## Calculated density of states near the Fermi level and mean nearest-neighbour distance: crystals that contain zinc

The density of states near the Fermi level and mean nearest-neighbour distance in the following table are calculated values. They were obtained with PBE in GPAW for 19 crystals that contain zinc.

| crystal | DOS within 0.2 eV of the Fermi level (states/eV per atom) | mean nearest-neighbour distance (Å) |
|---|---|---|
| ZnPd3 (P6_3/mmc) | 1.1 | 2.749 |
| LiZnFe2As2 (P4mm) | 0.6 | 2.426 |
| ZnNiPCl (I-4m2) | 0.6 | 2.358 |
| ZnSn (I-4m2) | 0.5 | 2.837 |
| ZnRh2Ge3 (Fmm2) | 0.5 | 2.602 |
| Ba2ZnOsO6 (Fm-3m) | 0.5 | 2.153 |
| Zn3InAs2P (P-6m2) | 0.4 | 2.509 |
| ZnCdSi (P-6m2) | 0.4 | 2.621 |
| Zn3Ge2 (P4/mbm) | 0.4 | 2.644 |
| Zn6InBi (R-3m) | 0.4 | 2.687 |
| ZnNiB (Pmn2_1) | 0.4 | 2.085 |
| ZnAl (R-3m) | 0.3 | 2.773 |
| ZnSiSb2 (P3m1) | 0.3 | 2.609 |
| Zn3Cd (Pmm2) | 0.3 | 2.747 |
| LiMg2Zn (Heusler) | 0.3 | 2.868 |
| ZnSi2GeP4 (I-4) | 0.2 | 2.311 |
| SrZn2Ge2 (I4/mmm) | 0.2 | 2.753 |
| Zn2SeS (R-3m) | 0.2 | 2.595 |
| Ca2ZnGe3H2 (Pm) | 0.0 | 2.074 |

The largest mean nearest-neighbour distance in the table belongs to LiMg2Zn and the smallest mean nearest-neighbour distance to Ca2ZnGe3H2. For these crystals, knowing the density of states near the Fermi level tells you little about the mean nearest-neighbour distance.